Point defects in crystals that contain scandium: maximum shift of a host atom and maximum gap near the Fermi level

Using the unnamed code with PBEsol, we calculated the maximum shift of a host atom and maximum gap near the Fermi level of 11 point defects in crystals that contain scandium. Here are the numbers.

| crystal | crystal structure | defect | max. shift of a host atom (Å) | max. gap near the Fermi level (eV) |
|---|---|---|---|---|
| ScAlIn3N5 | R3m | N vacancy (site 1 of 5), cell of 29 atoms | 0.05 | 0.5 |
| ScAlO3 | R3c | O vacancy, cell of 69 atoms | 0.05 | 2.7 |
| Y2ScAlO6 | R3 | O vacancy (next to 1 Al, 1 Sc and 2 Y), cell of 39 atoms | 0.07 | 2.8 |
| Sc2GaIn2N5 | Cm | In-on-Sc antisite (site 1 of 2), cell of 30 atoms | 0.07 | 1.5 |
| Y2Sc4O9 | R3 | Sc-on-Y antisite (7-fold site), cell of 60 atoms | 0.14 | 3.6 |
| Sc3Al3GaIn4BN12 | P3 | Li interstitial, cell of 25 atoms | 0.23 | 1.0 |
| ScInCS | P3m1 | C vacancy, cell of 35 atoms | 0.29 | 0.5 |
| Sc2InN3 | P-3m1 | Li interstitial, cell of 49 atoms | 0.32 | 0.7 |
| LaSc2S4I | P4/mmm | S vacancy, cell of 31 atoms | 0.38 | 1.2 |
| Y6ScGaN8 | C2/m | Ga-on-Y antisite (site 3 of 3), cell of 32 atoms | 0.43 | 0.6 |
| LuScSi2O7 | C2 | O interstitial, cell of 34 atoms | 0.96 | 4.4 |

If we take only the 4 crystals that contain oxygen, the mean maximum gap near the Fermi level is 3.4 eV. For the rest it is 0.9 eV. For this set of crystals, knowing the maximum gap near the Fermi level tells us little about the maximum shift of a host atom.